Data for crystals that contain zirconium: formation energy, mean nearest-neighbour distance and transverse speed of sound

The table below lists the formation energy, mean nearest-neighbour distance and transverse speed of sound of 18 crystals that contain zirconium, as I calculated them with PET-OMAD-S in UPET. I did not calculate the mean atomic mass. It follows directly from the formula of each crystal.

```
crystal	mean atomic mass (u)	formation energy (eV/atom)	mean nearest-neighbour distance (Å)	transverse speed of sound (km/s)
Zr3Hf (Imm2)	113.04	-0.0002	3.124	2.01
Zr4CuAg (C2/m)	89.39	-0.1145	2.874	2.14
ZrIrSb (half-Heusler)	135.07	-0.9435	2.726	2.35
ZrMoSi2Ge2 (Amm2)	64.77	-0.3844	2.719	3.54
ZrNbSiGe (Pmm2)	71.21	-0.5046	2.640	2.51
ZrPtSi2 (Pmc2_1)	85.62	-0.6805	2.540	2.60
ZrIrSi3 (I4mm)	73.54	-0.6228	2.428	2.33
Zr2SiC (Pmc2_1)	55.64	-0.5821	2.334	4.08
ZrIn3N4 (Pm-3m)	61.46	-0.2685	2.327	3.36
Lu3ZrN4 (Pm-3m)	84.02	-1.7471	2.312	3.79
Zr6CN5 (C2/m)	52.45	-1.8294	2.274	4.36
ZrHfCN (Pm)	73.93	-1.5132	2.258	3.87
Zr2HfN3 (Cmcm)	67.16	-1.9657	2.245	3.86
ZrTiC2 (P4/mmm)	40.78	-0.8341	2.244	4.94
ZrHfN (Pmn2_1)	94.57	-1.4236	2.224	3.08
ZrTa3C4 (C2/m)	85.26	-0.7953	2.221	3.53
Zr3MoN4 (P-6m2)	53.21	-1.5195	2.207	3.98
ZrTiC2 (C2/m)	40.78	-0.8613	2.207	5.07
```

In this table the highest transverse speed of sound belongs to ZrTiC2 (C2/m), with 5.07 km/s, and the lowest transverse speed of sound to Zr3Hf, with 2.01 km/s. Where the mean atomic mass is higher, the transverse speed of sound tends to be lower. I note ZrHfCN and ZrIn3N4 as one departure from the rule. The mean atomic mass of ZrHfCN (73.93 u) is higher than that of ZrIn3N4 (61.46 u), and still its transverse speed of sound, 3.87 km/s, is higher than 3.36 km/s. A mean transverse speed of sound of 4.31 km/s is found for the 6 crystals that contain carbon, against 2.96 km/s for the remaining ones.